For 8 crystals of space group I4/mmm that contain phosphorus we calculated the lattice parameter a and density with PBEsol, using Quantum ESPRESSO, and the results are collected in the following table. We list the mean atomic mass for reference. It is worked out from the formula, not from the calculations.

\begin{tabular}{lrrr}
\hline
crystal & a (Å) & mean atomic mass (u) & density (g/cm³) \\
\hline
CsMn2P2 & 3.75 & 60.95 & 5.0 \\
ScCu2PS2 & 3.67 & 44.52 & 4.2 \\
Ba2Sr2P2O & 4.82 & 75.41 & 4.5 \\
Li2P2C & 4.87 & 17.57 & 1.2 \\
BaMg2P2 & 4.21 & 49.58 & 3.5 \\
CsV2P2 & 3.87 & 59.35 & 4.5 \\
Hf4P4C & 4.55 & 94.43 & 6.7 \\
BaIr2P2 & 3.94 & 116.74 & 10.0 \\
\hline
\end{tabular}

The density spans from 1.2 g/cm³ for Li2P2C to 10.0 g/cm³ for BaIr2P2. On the whole, the mean atomic mass goes up with the density: where the density is higher, the mean atomic mass tends to be higher too. The tendency does not hold everywhere. Compare CsMn2P2 and Ba2Sr2P2O: the density is 5.0 g/cm³ for CsMn2P2 and 4.5 g/cm³ for Ba2Sr2P2O, while the mean atomic mass is 60.95 u for CsMn2P2 and 75.41 u for Ba2Sr2P2O, so the mean atomic mass of CsMn2P2 is lower. The lower density of Ba2Sr2P2O compared with CsMn2P2 comes from the space its atoms occupy. Its volume per atom is 27.585 Å³, against 20.319 Å³ for CsMn2P2, and since density is the mean atomic mass over the volume per atom, this outweighs the heavier atoms of Ba2Sr2P2O.